Outward shift of the neighbours, maximum shift of a host atom and defect formation energy for a set of point defects in crystals that contain nitrogen

For 8 point defects in crystals that contain nitrogen we calculated the outward shift of the neighbours, maximum shift of a host atom and defect formation energy with PET-OMAD-S, running UPET, and the results are summarised below.

```
crystal   crystal structure                                                                    defect  mean outward shift of neighbours (Å)  max. shift of a host atom (Å)  defect formation energy (eV)
HfTi2N3               P-3m1                                              Hf vacancy, cell of 47 atoms                                 0.053                           0.10                          2.84
HfTiCN               P4/mmm  N-on-C antisite, −1% biaxial strain in the (001) plane, cell of 32 atoms                                 0.021                           0.03                         -1.88
Zr2HfN3              I4/mmm                       N vacancy (next to 4 Hf and 2 Zr), cell of 29 atoms                                 0.024                           0.04                          3.43
Hf5CN4                 R-3m                                 N vacancy (site 2 of 2), cell of 29 atoms                                 0.036                           0.06                          3.63
Al3GaPN3               P3m1                                       Al-on-Ga antisite, cell of 32 atoms                                -0.044                           0.05                         -1.64
TaNb3N4               P-6m2                                Nb vacancy (site 1 of 2), cell of 31 atoms                                 0.086                           0.12                          2.99
Nb2CN                  R-3m                                         C-on-N antisite, cell of 28 atoms                                -0.047                           0.05                          1.35
Sc3AlN4                C2/m                       N vacancy (next to 2 Al and 4 Sc), cell of 47 atoms                                 0.090                           0.15                          3.52
```

In most cases a crystal with a larger maximum shift of a host atom also has a larger outward shift of the neighbours. Not every pair fits. The C-on-N antisite in Nb2CN has a maximum shift of a host atom of 0.05 Å and the N-on-C antisite in HfTiCN one of 0.03 Å, yet the outward shift of the neighbours of the C-on-N antisite in Nb2CN (-0.047 Å) is smaller than that of the N-on-C antisite in HfTiCN (0.021 Å). The mean maximum shift of a host atom is 0.05 Å for the 3 crystals that contain carbon and 0.09 Å for the others. All defects are neutral, with energies given for atoms exchanged with the pure elements.